Density and density of states near the Fermi level of crystals that contain sulfur

This entry records density and density of states near the Fermi level for 15 crystals that contain sulfur. None of the values are measured: each comes from a PBE+D3(BJ) calculation in GPAW 26.7.0.

```
crystal,density (g/cm³),DOS within 0.2 eV of the Fermi level (states/eV per atom)
PtTeS (P-6m2),9.59,0.57
Re2SeS3 (Pm),8.47,0.28
Hf3Te3Se2S (Cm),7.86,0.20
Hf3Te2Se2S2 (C2/m),7.34,0.15
InAuSeS (P3m1),6.74,0.16
TaMoS4 (Cm),6.31,0.45
HfMoS4 (Pm),5.93,0.54
SnSeS (P-6m2),5.59,0.41
TaSnS4 (P2/m),5.57,0.41
Ti2TaSe2S4 (P-3m1),5.45,0.34
V3Se2S4 (P-3m1),4.76,0.63
TaVH2S6 (R3),4.68,0.31
VMoS4 (P-6m2),4.50,0.30
ZrSnS4 (C2/m),4.20,0.09
ZrVS4 (P-6m2),3.94,0.33
```

No obvious pattern links the density of these crystals to their density of states near the Fermi level. The density is highest for PtTeS (9.59 g/cm³) and lowest for ZrVS4 (3.94 g/cm³).

The 3 crystals that contain tellurium have a mean density of 8.26 g/cm³, against 5.51 g/cm³ for the others. Density hardly separates V3Se2S4 from TaVH2S6 (4.76 g/cm³ and 4.68 g/cm³), whereas density of states near the Fermi level does so clearly (0.63 states/eV per atom and 0.31 states/eV per atom).